Mean nearest-neighbour distance, surface energy and minimum direct gap of films that contain nitrogen

We calculate the mean nearest-neighbour distance, surface energy and minimum direct gap of 8 films that contain nitrogen with PBE, using VASP, and collect the results in the table below.

```json
[
  {"crystal": "ScInN2(10-10)", "crystal structure": "R-3m", "film": "3.8 Å", "mean nearest-neighbour distance (Å)": 2.1384, "surface energy (J/m²)": 1.535, "minimum direct gap (eV)": 0.4},
  {"crystal": "ScAlGaN3(010)", "crystal structure": "Imm2", "film": "6.6 Å", "mean nearest-neighbour distance (Å)": 2.0878, "surface energy (J/m²)": 0.931, "minimum direct gap (eV)": 1.9},
  {"crystal": "GaAl3N4(010)", "crystal structure": "Cm", "film": "6.3 Å", "mean nearest-neighbour distance (Å)": 1.8391, "surface energy (J/m²)": 2.044, "minimum direct gap (eV)": 2.5},
  {"crystal": "AlN(11-20)", "crystal structure": "wurtzite", "film": "7.8 Å", "mean nearest-neighbour distance (Å)": 1.8477, "surface energy (J/m²)": 2.230, "minimum direct gap (eV)": 2.7},
  {"crystal": "ScAlN2(11-20)", "crystal structure": "R3m", "film": "6.6 Å", "mean nearest-neighbour distance (Å)": 1.9051, "surface energy (J/m²)": 1.408, "minimum direct gap (eV)": 1.9},
  {"crystal": "Ga2InN3(010)", "crystal structure": "Imm2", "film": "5.0 Å", "mean nearest-neighbour distance (Å)": 1.9372, "surface energy (J/m²)": 1.602, "minimum direct gap (eV)": 1.3},
  {"crystal": "LaNO4(110)", "crystal structure": "I4_1/amd", "film": "7.5 Å", "mean nearest-neighbour distance (Å)": 1.5709, "surface energy (J/m²)": 0.473, "minimum direct gap (eV)": 3.0},
  {"crystal": "Sc5InN6(100)", "crystal structure": "C2/m", "film": "9.6 Å", "mean nearest-neighbour distance (Å)": 2.1382, "surface energy (J/m²)": 2.507, "minimum direct gap (eV)": 0.9}
]
```

At the top of the range for minimum direct gap stands LaNO4(110) with 3.0 eV. At the bottom stands ScInN2(10-10) with 0.4 eV. In most cases, a larger minimum direct gap goes together with a smaller mean nearest-neighbour distance. The tendency does not hold for ScAlGaN3(010) and Ga2InN3(010). With 1.9 eV against 1.3 eV, ScAlGaN3(010) has the larger minimum direct gap, yet its mean nearest-neighbour distance (2.0878 Å) is larger than that of Ga2InN3(010) (1.9372 Å). The 3 crystals that contain indium have a mean minimum direct gap of 0.9 eV, the others one of 2.4 eV.